## Calculated longitudinal speed of sound, Poisson's ratio and transverse speed of sound for a set of crystals that contain rubidium

The longitudinal speed of sound, Poisson's ratio and transverse speed of sound of 9 crystals that contain rubidium were determined by PET-OMat-S calculations in UPET and are presented below. Values of the mean atomic mass follow from the formula of each crystal and are not calculation results.

```
crystal                     mean atomic mass (u)  longitudinal speed of sound (km/s)  Poisson's ratio  transverse speed of sound (km/s)
RbLaSi4 (C222_1)                              56                                4.72           0.3106                             2.475
Cs2RbGa9 (I-4m2)                              82                                3.36           0.1997                             2.060
RbAl6Au4 (P-6m2)                              94                                3.93           0.3173                             2.031
RbBiTe2 (R-3m)                               137                                2.75           0.2526                             1.584
CsRbCd2Br6 (Fm-3m)                            92                                3.02           0.3106                             1.581
Rb4MoSe3S (R3m)                               79                                2.42           0.2659                             1.366
RbPbBr3 (cubic perovskite)                   106                                2.61           0.3192                             1.347
Rb2WCl6 (Fm-3m)                               63                                2.30           0.3125                             1.203
Cs3RbAu7Sn2 (R3m)                            162                                2.39           0.3450                             1.162
```

The longitudinal speed of sound ranges from 2.30 km/s for Rb2WCl6 to 4.72 km/s for RbLaSi4. With some exceptions, the crystals with a higher transverse speed of sound also show a higher longitudinal speed of sound. One departure from the trend concerns Cs2RbGa9 and RbAl6Au4: the transverse speed of sound of Cs2RbGa9 is higher (2.060 km/s versus 2.031 km/s), yet its longitudinal speed of sound (3.36 km/s) is lower than that of RbAl6Au4 (3.93 km/s).

These results do not show that every crystal considered can be synthesised. Several of the structures are hypothetical.